**Calculated elastic constant C11, mean nearest-neighbour distance and elastic constant C33 of crystals of three elements**

The 14 crystals of three elements in the table were treated with SevenNet-l3i5 in SevenNet, and their elastic constant C11, mean nearest-neighbour distance and elastic constant C33 are given as calculated.

| crystal | structure | C11 (GPa) | mean nearest-neighbour distance (Å) | C33 (GPa) |
|---|---|---|---|---|
| Ta4VC5 | R-3m | 529 | 2.204 | 465.3 |
| IrOsGe | P4/nmm | 290 | 2.538 | 382.2 |
| CoMoSi4 | P4/mmm | 169 | 2.406 | 333.1 |
| MgGa6Co6 | P6/mmm | 215 | 2.499 | 290.1 |
| Nb4Ni3P8 | P-4m2 | 323 | 2.352 | 281.2 |
| ScGaO3 | P6_3cm | 255 | 1.983 | 276.3 |
| CoIr2Si6 | P-3m1 | 158 | 2.362 | 256.3 |
| TaSiC2 | P-4m2 | 305 | 1.969 | 243.4 |
| LiNbO3 | R-3c | 254 | 2.005 | 224.7 |
| Sr2AgO4 | I4/mmm | 166 | 2.152 | 216.1 |
| Ni3PtSi8 | P4/mmm | 202 | 2.363 | 201.2 |
| Ti6PdIr | P-6m2 | 140 | 2.808 | 174.7 |
| Cu9AuSn2 | P3m1 | 114 | 2.598 | 111.4 |
| Hg2SeS | P3m1 | 62 | 2.643 | 71.1 |

The elastic constant C11 ranges from 62 GPa for Hg2SeS to 529 GPa for Ta4VC5. Crystals with a higher elastic constant C33 tend to have a higher elastic constant C11 as well.

Compared with TaSiC2, CoMoSi4 has a higher elastic constant C33 (333.1 GPa against 243.4 GPa) but a lower elastic constant C11 (169 GPa against 305 GPa), contrary to the trend. Another counterexample concerns CoIr2Si6 and Ni3PtSi8. Although CoIr2Si6 has the higher elastic constant C33 of the two (256.3 GPa versus 201.2 GPa), its elastic constant C11 is lower (158 GPa versus 202 GPa).